# Calculated volume per atom and density for crystals of two elements

For 12 crystals of two elements we calculated the volume per atom and density with PBE+D4, using VASP, and the results are collected in the following table. We list the mean atomic mass for reference. It is worked out from the formula, not from the calculations.

| crystal | structure | mean atomic mass (u) | volume per atom (Å³) | density (g/cm³) |
|---|---|---|---|---|
| Ni3Si | Cu3Au type | 51 | 10.4 | 8.111 |
| PbS | Cmcm | 120 | 25.5 | 7.778 |
| CdSe | rock salt | 96 | 22.8 | 6.985 |
| EuS | rock salt | 92 | 23.9 | 6.387 |
| CdF2 | fluorite | 50 | 13.5 | 6.158 |
| CdS | rock salt | 72 | 20.1 | 5.980 |
| CdI2 | P-3m1 | 122 | 35.6 | 5.697 |
| MoS2 | R3m | 53 | 17.4 | 5.100 |
| MnS | rock salt | 43 | 15.2 | 4.749 |
| RbBr | CsCl type | 83 | 35.5 | 3.866 |
| SiC | P6_3mc | 20 | 10.3 | 3.235 |
| LiCl | rock salt | 21 | 16.6 | 2.115 |

CdI2 has the largest volume per atom here, 35.6 Å³, while SiC has the smallest volume per atom, 10.3 Å³. As a rule of thumb for this table, the mean atomic mass is higher in crystals whose volume per atom is larger. The tendency does not hold everywhere. Compare LiCl and Ni3Si: the volume per atom is 16.6 Å³ for LiCl and 10.4 Å³ for Ni3Si, while the mean atomic mass is 21 u for LiCl and 51 u for Ni3Si, so the mean atomic mass of LiCl is lower. We find a further case in RbBr and CdSe. With 35.5 Å³, the volume per atom of RbBr is larger than the 22.8 Å³ of CdSe, yet the mean atomic mass of RbBr, 83 u, is lower than that of CdSe, 96 u.